### Results for point defects in crystals that contain zirconium: maximum atomic spin moment and maximum gap near the Fermi level

Each row below is one of 9 point defects in crystals that contain zirconium, with its maximum atomic spin moment and maximum gap near the Fermi level as calculated by SIESTA 5.4.2 using PBEsol. Before these calculations, the crystal structures had been relaxed with r2SCAN.

| crystal | crystal structure | defect | max. spin moment of an atom (μB) | max. gap near the Fermi level (eV) |
|---|---|---|---|---|
| Cs2ZrI6 | Fm-3m | Ta-doped, cell of 36 atoms | 0.813 | 1.288 |
| Zr3Si3N8 | R3 | C-doped, cell of 28 atoms | 0.267 | 1.562 |
| ZrHfGe2O8 | I-4 | Sb-doped, cell of 24 atoms | 0.255 | 2.087 |
| ZrO2 | P4_2/nmc | W-doped, cell of 24 atoms | 1.480 | 2.747 |
| Sr2ZrTiO6 | I4/m | Zr-on-Sr antisite, cell of 40 atoms | 0.540 | 2.849 |
| Y2Zr2O7 | Fd-3m | Y vacancy, cell of 43 atoms | 0.212 | 2.914 |
| La4Zr3HfO14 | R-3m | H-doped, cell of 44 atoms | 0.195 | 3.045 |
| Zr3SiO8 | P-43m | Si vacancy, cell of 47 atoms | 0.704 | 3.133 |
| NaLaZr2O6 | Imm2 | Na-on-La antisite, cell of 40 atoms | 0.327 | 3.627 |

At the upper end of the maximum atomic spin moment range is W-doped ZrO2, with 1.480 μB. At the lower end is H-doped La4Zr3HfO14, with 0.195 μB. Knowing the maximum atomic spin moment of a crystal here tells you little about its maximum gap near the Fermi level.